For 7 crystals of space group P-31m, the table gives volume per atom, formation energy and density. Everything in it was computed with PET-OMAD-S in UPET.

\begin{tabular}{lrrr}
\hline
crystal & volume per atom (Å³) & formation energy (eV/atom) & density (g/cm³) \\
\hline
W2C & 12.4 & -0.071 & 17.01 \\
Mo2C & 12.2 & -0.195 & 9.24 \\
SrBi2S6 & 27.0 & -0.318 & 4.76 \\
SrGeTeS6 & 24.3 & -0.338 & 3.64 \\
SrAs2S6 & 23.1 & -0.344 & 3.43 \\
Nb2N & 13.2 & -1.069 & 8.37 \\
Ta2N & 13.1 & -1.081 & 15.89 \\
\hline
\end{tabular}

Crystals with a larger volume per atom mostly have a lower density, though not in every case. SrBi2S6 doesn't fit that tendency. Its volume per atom is larger than that of SrAs2S6 (27.0 Å³ against 23.1 Å³), yet its density is higher (4.76 g/cm³ against 3.43 g/cm³). For SrBi2S6 the volume per atom is larger than for SrAs2S6, but the mean atomic mass is higher as well (77.5 u against 47.8 u). Density is the ratio of the two, and here the mass wins, so SrBi2S6 ends up denser. The volume per atom ranges from 12.2 Å³ for Mo2C up to 27.0 Å³ for SrBi2S6. With 13.2 Å³ and 13.1 Å³, Nb2N and Ta2N are almost level in volume per atom. Their density is another matter: 8.37 g/cm³ against 15.89 g/cm³. The mean volume per atom is 24.8 Å³ among the 3 crystals that contain sulfur and 12.7 Å³ among the remaining ones.